## Shear modulus and mean nearest-neighbour distance of crystals that contain zinc

Below are the shear modulus and mean nearest-neighbour distance of 8 crystals that contain zinc. The values come from PET-MAD-S 1.6 calculations done in UPET 0.3.1, not from measurement.

| crystal | structure | shear modulus (GPa) | mean nearest-neighbour distance (Å) |
|---|---|---|---|
| Zn2SiSnN4 | Pc | 90 | 1.8852 |
| ZnGeO3 | R-3 | 65 | 1.8951 |
| ZnNi | CsCl type | 39 | 2.4646 |
| Zn2Al3 | Immm | 30 | 2.7883 |
| MgZnSe2 | R3m | 22 | 2.4857 |
| MgZn3Hg2Se6 | Cc | 21 | 2.5003 |
| ZnCd4Se5 | Imm2 | 17 | 2.5739 |
| ZnHg4Se5 | I-4m2 | 16 | 2.6199 |

At the top of the range in shear modulus sits Zn2SiSnN4 with 90 GPa, and at the bottom ZnHg4Se5 with 16 GPa. In most cases, the crystal with the larger mean nearest-neighbour distance has the lower shear modulus.

Compare Zn2Al3 and MgZn3Hg2Se6: Zn2Al3 has a larger mean nearest-neighbour distance, 2.7883 Å against 2.5003 Å, and still its shear modulus of 30 GPa is higher than the 21 GPa of MgZn3Hg2Se6. Splitting the table helps here: 4 crystals contain selenium, with a mean shear modulus of 19 GPa, while the other crystals average 56 GPa.